## Ionisation energy, minimum direct gap and electron affinity of films that contain germanium

The table contains 12 films that contain germanium. For each crystal it shows the ionisation energy, minimum direct gap and electron affinity, calculated with PBEsol in VASP.

| crystal | crystal structure | film | ionisation energy (eV) | minimum direct gap (eV) | electron affinity (eV) |
|---|---|---|---|---|---|
| ZnGeN2(11-20) | R3m | 9.6 Å | 5.36 | 0.34 | 5.03 |
| CdGeAs2(110) | I-42d | 6.3 Å | 5.10 | 0.46 | 4.77 |
| Ge3TeSeS(11-20) | P3m1 | 5.9 Å | 4.66 | 0.56 | 4.19 |
| GeSnTe2(11-20) | R3m | 6.4 Å | 4.61 | 0.62 | 4.28 |
| Hg5Ge3Sn2S5(11-20) | – | 9 Å, Sn at the surface | 4.58 | 0.96 | 4.03 |
| Si3GeSn2(100) | Imm2 | 6.2 Å, H-capped | 4.60 | 0.98 | 3.61 |
| SiGe(010) | Imm2 | 7.9 Å, H-capped | 4.53 | 1.04 | 3.49 |
| SrGeTeO6(11-20) | P312 | 7.6 Å | 6.78 | 1.52 | 5.27 |
| GeSnN2(010) | Ima2 | 7.7 Å | 4.74 | 1.88 | 3.50 |
| MgGeO3(001) | C2/c | 7.6 Å | 6.60 | 1.93 | 4.70 |
| Ge3Sn(11-20) | R3m | 4.2 Å, H-capped | 4.90 | 1.94 | 3.30 |
| Zn2GeSn2O8(100) | C2/m | 5.2 Å | 7.17 | 2.28 | 4.92 |

Among these crystals, the ionisation energy ranges from 4.53 eV for SiGe(010) to 7.17 eV for Zn2GeSn2O8(100). When the crystals are compared by electron affinity, those with a larger electron affinity mostly also have a higher ionisation energy. Compare Hg5Ge3Sn2S5(11-20) and Ge3Sn(11-20). Hg5Ge3Sn2S5(11-20) has the larger electron affinity, 4.03 eV against 3.30 eV. Its ionisation energy, however, is lower: 4.58 eV against 4.90 eV. Averaged over the 3 crystals that contain oxygen, the ionisation energy is 6.85 eV. Averaged over the rest, it is 4.79 eV.